**Crystals that contain phosphorus: band gaps**

For 10 crystals that contain phosphorus, band gaps were calculated with LDA using VASP. The results are tabulated below. The crystal structures were relaxed beforehand with r2SCAN. The mean atomic mass is not a calculated result but follows from the formula.

```
crystal     structure  band gap (eV)  mean atomic mass (u)
Ta2CrMoP4        P3m1           0.00                 79.22
Ga2SbP          P-4m2           0.00                 73.05
NbNi4P2      P4_2/mnm           0.00                 55.66
Al4As3P            Cm           1.58                 45.46
Ga3InB2P6          C2           0.93                 44.29
NbP2             C2/m           0.00                 51.62
Zn3Si2GeP6         C2           0.50                 42.57
MoP          P6_3/mmc           0.00                 63.46
AlGa2InP4         R3m           0.76                 50.64
AlIn3As2P2        R3m           0.28                 72.90
```

The band gap and the mean atomic mass largely run against each other: a larger band gap usually comes with a lower mean atomic mass. Against this tendency, AlIn3As2P2 has a larger band gap than NbP2 (0.28 eV against 0.00 eV) and still a higher mean atomic mass (72.90 u against 51.62 u).

As is usual for LDA, the calculated band gaps tend to fall below measured values.